We calculated the mean nearest-neighbour distance and density of 10 crystals of space group P4/mmm with SevenNet-l3i5 in SevenNet 0.13.0. The results are collected in the table below. The mean atomic mass follows from the chemical formula alone, so it is not a calculated result.

```json
[
  {"crystal": "CuPt", "mean atomic mass (u)": 129.3, "mean nearest-neighbour distance (Å)": 2.60, "density (g/cm³)": 15.593},
  {"crystal": "NiPd2Sn", "mean atomic mass (u)": 97.6, "mean nearest-neighbour distance (Å)": 2.80, "density (g/cm³)": 10.419},
  {"crystal": "NiPd", "mean atomic mass (u)": 82.6, "mean nearest-neighbour distance (Å)": 2.65, "density (g/cm³)": 10.255},
  {"crystal": "Ga2FeCo", "mean atomic mass (u)": 63.6, "mean nearest-neighbour distance (Å)": 2.50, "density (g/cm³)": 8.748},
  {"crystal": "NbFePb2O6", "mean atomic mass (u)": 65.9, "mean nearest-neighbour distance (Å)": 2.15, "density (g/cm³)": 8.217},
  {"crystal": "LuAl2GaO6", "mean atomic mass (u)": 39.5, "mean nearest-neighbour distance (Å)": 1.98, "density (g/cm³)": 6.675},
  {"crystal": "La6ZnSnC2", "mean atomic mass (u)": 104.2, "mean nearest-neighbour distance (Å)": 2.82, "density (g/cm³)": 6.060},
  {"crystal": "Ca3HgO4", "mean atomic mass (u)": 48.1, "mean nearest-neighbour distance (Å)": 2.41, "density (g/cm³)": 5.539},
  {"crystal": "Ca3CdO4", "mean atomic mass (u)": 37.1, "mean nearest-neighbour distance (Å)": 2.39, "density (g/cm³)": 4.391},
  {"crystal": "Ca3ZnO4", "mean atomic mass (u)": 31.2, "mean nearest-neighbour distance (Å)": 2.25, "density (g/cm³)": 3.924}
]
```

Among these crystals, the density ranges from 3.924 g/cm³ for Ca3ZnO4 to 15.593 g/cm³ for CuPt. When the crystals are compared by density, those with a higher density mostly also have a higher mean atomic mass. The tendency does not hold for Ga2FeCo and La6ZnSnC2. For Ga2FeCo, the density is 8.748 g/cm³ and the mean atomic mass is 63.6 u. For La6ZnSnC2, they are 6.060 g/cm³ and 104.2 u. So Ga2FeCo has the higher density but the lower mean atomic mass. Compare the two quantities that make up density. The mean atomic mass is larger for La6ZnSnC2, which on its own would raise its density. The volume per atom, 28.541 Å³ for La6ZnSnC2 against 12.064 Å³ for Ga2FeCo, is also larger, and this effect is stronger. That is why La6ZnSnC2 is the less dense of the two. Split the table in two groups. The 3 crystals that contain calcium have a mean density of 4.618 g/cm³, and all others have a mean of 9.424 g/cm³.